The mean nearest-neighbour distance, net spin moment per atom and band gap of crystals of space group R-3c that contain oxygen

Each row of the table is one of 12 crystals of space group R-3c that contain oxygen. The mean nearest-neighbour distance, net spin moment per atom and band gap are given for each. The calculations used PBEsol and were run in VASP.

```
crystal    mean nearest-neighbour distance (Å)  net moment per atom (μB)  band gap (eV)
DyAlO3                                   1.958                      1.00           0.00
Sr3Co2O6                                 2.076                      0.36           0.00
Sr3LiIrO6                                2.135                      0.18           0.00
Sr3ZnIrO6                                2.153                      0.09           0.00
Sr3CoIrO6                                2.147                      0.36           0.00
Ca3LiRuO6                                2.068                      0.27           0.17
Sr3LiRuO6                                2.126                      0.27           0.28
NdGaO3                                   2.038                      0.60           0.39
Ca3TiNiO6                                2.061                      0.18           0.95
LaCrO3                                   2.043                      0.00           1.33
GdAlO3                                   1.969                      1.40           3.10
Gd2O3                                    2.264                      2.80           3.17
```

In this set, Gd2O3 has the largest mean nearest-neighbour distance: 2.264 Å. DyAlO3 lies at the other end, with 1.958 Å. Now compare band gap and mean nearest-neighbour distance. In this table there is no clear relation between them.